I ran PET-MAD-S 1.6 calculations in UPET for 12 crystals that contain indium, and the table collects the resulting formation energy, bulk modulus and mean nearest-neighbour distance. The mean atomic mass in the table is not a calculated result. It follows directly from the formula.

```
crystal             formation energy (eV/atom)  bulk modulus (GPa)  mean atomic mass (u)  mean nearest-neighbour distance (Å)
ScAlGa2In4N8 (C2)                        -0.62                 154                 48.92                               1.9943
YIn5N6 (P31m)                            -0.38                 130                 62.25                               2.1705
Al2InPN2 (P3m1)                          -0.59                 124                 37.96                               2.0435
Al2InF9 (P-3m1)                          -3.50                 118                 28.31                               1.8243
Al2GaInSbAsP2 (Pm)                       -0.40                  63                 62.14                               2.4581
Al3InSb2P2 (Cm)                          -0.38                  60                 62.65                               2.4768
In6SbAs3P2 (Cm)                          -0.33                  57                 91.45                               2.6082
In2BSb2As (Imm2)                          0.10                  56                 93.15                               2.4025
InTlAg2S4 (I-4)                          -0.42                  53                 82.90                               2.5096
In4Sb2AsP (P-42m)                        -0.27                  51                101.09                               2.6621
In2AgBiSe2 (I-4m2)                       -0.32                  43                117.41                               2.6963
K3NaAl2In2 (P-4m2)                        0.02                  23                 52.99                               3.2727
```

If you compare mean nearest-neighbour distances and bulk moduli, the crystals with the larger mean nearest-neighbour distances mostly have the lower bulk moduli. YIn5N6 and Al2InF9 are a case where the trend breaks. Although YIn5N6 has the larger mean nearest-neighbour distance, at 2.1705 Å versus 1.8243 Å, its bulk modulus is higher, at 130 GPa versus 118 GPa. Al3InSb2P2 and In2BSb2As are another exception: Al3InSb2P2 has the larger mean nearest-neighbour distance of the two (2.4768 Å against 2.4025 Å), yet its bulk modulus is higher, at 60 GPa compared with 56 GPa for In2BSb2As. Splitting the table helps here: the 3 crystals that contain nitrogen average 136 GPa in bulk modulus, the others 58 GPa.